Here are calculated work function and density of states near the Fermi level for 9 films that contain silver. The calculations were done with RPBE in SIESTA. Before these calculations, the structures had been relaxed with PBEsol.

```
crystal            crystal structure                     film  work function (eV)  DOS within 0.2 eV of the Fermi level (states/eV per atom)
Al3Ag(11-20)                       –  10 Å, Ag at the surface                 3.8                                                      0.432
Al21Ag5Hg2(11-20)                  –  10 Å, Hg at the surface                 3.8                                                      0.444
CuAg2Sn(010)                  P2_1/m                    9.1 Å                 4.2                                                      0.261
Al2Co3Ag(001)                      –  12 Å, Ag at the surface                 4.1                                                      0.906
La2CuAgSi2(11-20)              P-6m2                    8.5 Å                 2.9                                                      0.581
Zn2Al21Ag5(11-20)                  –  10 Å, Zn at the surface                 3.8                                                      0.453
AgIrRu(0001)                       –  13 Å, Ag at the surface                 4.6                                                      0.765
TiAg(100)                     P4/nmm                    5.7 Å                 3.1                                                      1.060
Li4InAg2Bi(11-20)                R3m                    9.3 Å                 3.5                                                      0.348
```

I see no clear relation between density of states near the Fermi level and work function in this table. Of all entries, AgIrRu(0001) has the largest work function, at 4.6 eV, and La2CuAgSi2(11-20) has the smallest, at 2.9 eV.